Listed: distance to the site's neighbours and substitution energy of 6 point defects in crystals that contain zinc. All values were calculated with SevenNet-0+D3(BJ) in SevenNet.

```
crystal   crystal structure                      defect  mean distance to neighbours (Å)  substitution energy (eV)
ZnCd3Se4              P-43m  Hg-doped, cell of 32 atoms                            2.677                       1.0
ZnCdTe2                P3m1  Li-doped, cell of 36 atoms                            2.666                      -0.8
MgZnCl4               P-4m2  Li-doped, cell of 24 atoms                            2.343                       2.1
ZrZnO3                  R3c  In-doped, cell of 40 atoms                            2.125                       0.4
InGaZnO4                R3m   N-doped, cell of 28 atoms                            2.115                       4.3
Mg2Zn3O5               C2/m   N-doped, cell of 30 atoms                            2.103                       4.1
```

The distance to the site's neighbours ranges from 2.103 Å for N-doped Mg2Zn3O5 to 2.677 Å for Hg-doped ZnCd3Se4. A larger distance to the site's neighbours tends to go with a lower substitution energy, though not in every case. An exception is Hg-doped ZnCd3Se4: its distance to the site's neighbours is larger than that of Li-doped ZnCdTe2 (2.677 Å against 2.666 Å), yet its substitution energy is higher (1.0 eV against -0.8 eV). A mean distance to the site's neighbours of 2.114 Å is found for the 3 crystals that contain oxygen, against 2.562 Å for the rest. The distance to the site's neighbours of In-doped ZrZnO3 (2.125 Å) is close to that of N-doped InGaZnO4 (2.115 Å). Their substitution energies, 0.4 eV and 4.3 eV, differ clearly.

The energies listed are for neutral defects, with the pure elements as the source and sink of the exchanged atoms.